We calculated the volume per atom and formation energy of 11 crystals that contain zirconium. The method was PBEsol, and the program was Quantum ESPRESSO. The results are in the table.

| crystal | volume per atom (Å³) | formation energy (eV/atom) |
|---|---|---|
| ZrHf4N5 (R-3m) | 11.454 | -1.96 |
| ZrNbPb2O6 (P4/mmm) | 13.696 | -2.27 |
| ZrCo2Si2 (I4/mmm) | 13.127 | -0.87 |
| ZrIrSi2 (Pmc2_1) | 15.802 | -0.62 |
| ZrHf (CsCl type) | 21.533 | 0.12 |
| Zr8N5 (P-4m2) | 14.598 | -1.56 |
| ZrRuAs (P-62m) | 16.108 | -0.90 |
| ZrHfGa (Ima2) | 19.412 | -0.47 |
| Li2ZrTi (Imma) | 19.601 | 0.12 |
| ZrWC (Ima2) | 13.022 | 0.02 |
| ZrNbO4 (P2_1) | 11.142 | -3.04 |

We saw a tendency in the table. Where the formation energy was higher, the volume per atom was mostly larger too. ZrWC went against this. Its formation energy was higher than that of ZrRuAs (0.02 eV/atom against -0.90 eV/atom). Yet its volume per atom was smaller: 13.022 Å³ against 16.108 Å³. Likewise, ZrCo2Si2 did not follow the pattern when set against Zr8N5. Its formation energy was higher: -0.87 eV/atom compared with -1.56 eV/atom. Its volume per atom was nevertheless smaller: 13.127 Å³ compared with 14.598 Å³. The volume per atom ranged from 11.142 Å³ for ZrNbO4 to 21.533 Å³ for ZrHf.